**Films with (11-20) faces: maximum atomic spin moment and mean nearest-neighbour distance**

The table holds calculated maximum atomic spin moment and mean nearest-neighbour distance. It covers 12 films with (11-20) faces. The calculations used PBEsol in VASP.

```
crystal	crystal structure	film	max. spin moment of an atom (μB)	mean nearest-neighbour distance (Å)
CoPdO2(11-20)	R-3m	4.2 Å	1.570	1.8558
CoPtO2(11-20)	R-3m	4.2 Å	1.602	1.8644
FeSe(11-20)	NiAs type	3.7 Å	0.982	2.3432
NiCu(11-20)	WC type	3.7 Å	0.611	2.3634
CoCu(11-20)	R-3m	8.6 Å	1.799	2.3792
CrSe(11-20)	NiAs type	3.7 Å	2.660	2.4423
CoPt(11-20)	WC type	9.4 Å	1.989	2.4802
FeMo2(11-20)	CdI2 type	8.7 Å	2.435	2.5756
CrPtTe2(11-20)	P-3m1	4.2 Å	2.831	2.6357
Cr3Te2Se(11-20)	P-6m2	7.6 Å	3.732	2.6364
MnCdTe2(11-20)	P3m1	4.5 Å	4.272	2.6723
RbGdS2(11-20)	R-3m	8.1 Å	6.786	2.7943
```

The maximum atomic spin moment is largest for RbGdS2(11-20), 6.786 μB, and smallest for NiCu(11-20), 0.611 μB. The maximum atomic spin moment and the mean nearest-neighbour distance tend to rise together. A larger maximum atomic spin moment usually comes with a larger mean nearest-neighbour distance. Not every pair fits. For CoPdO2(11-20) the maximum atomic spin moment is 1.570 μB and the mean nearest-neighbour distance is 1.8558 Å. For NiCu(11-20) they are 0.611 μB and 2.3634 Å. The mean nearest-neighbour distance of CoPdO2(11-20) is smaller, although its maximum atomic spin moment is larger.